## Computed substitution energy and maximum gap near the Fermi level for point defects in crystals that contain silver

Calculation setup: PBE, code CP2K. The table gives substitution energy and maximum gap near the Fermi level for 8 point defects in crystals that contain silver.

```
crystal     crystal structure                      defect  substitution energy (eV)  max. gap near the Fermi level (eV)
LaHf2AgO6              Pmn2_1  Cl-doped, cell of 40 atoms                       4.5                                 2.5
LiAgCl2                  C2/m  Cd-doped, cell of 32 atoms                       3.1                                 1.3
YAgF4                    R-3m  Hf-doped, cell of 24 atoms                       2.1                                 2.1
AlAgSe2                 I-42d  Zn-doped, cell of 32 atoms                       1.4                                 1.1
Cs2AgBiCl6              Fm-3m  Si-doped, cell of 40 atoms                       1.3                                 1.5
Ag4Br3Cl                Pm-3m  Zn-doped, cell of 32 atoms                       0.3                                 0.4
CuAg3Cl4                P-43m  Mg-doped, cell of 32 atoms                      -1.8                                 0.2
Cu3AgO2                  R-3m  Li-doped, cell of 24 atoms                      -2.4                                 0.7
```

Of all entries, Cl-doped LaHf2AgO6 has the highest substitution energy, at 4.5 eV. Li-doped Cu3AgO2 has the lowest, at -2.4 eV. As a rule, maximum gap near the Fermi level and substitution energy go up together here: a larger maximum gap near the Fermi level mostly comes with a higher substitution energy. Hf-doped YAgF4 goes against this: its maximum gap near the Fermi level is larger than that of Cd-doped LiAgCl2 (2.1 eV against 1.3 eV), yet its substitution energy is lower (2.1 eV against 3.1 eV).

The defects are neutral, and their energies are for atoms exchanged with the pure elements.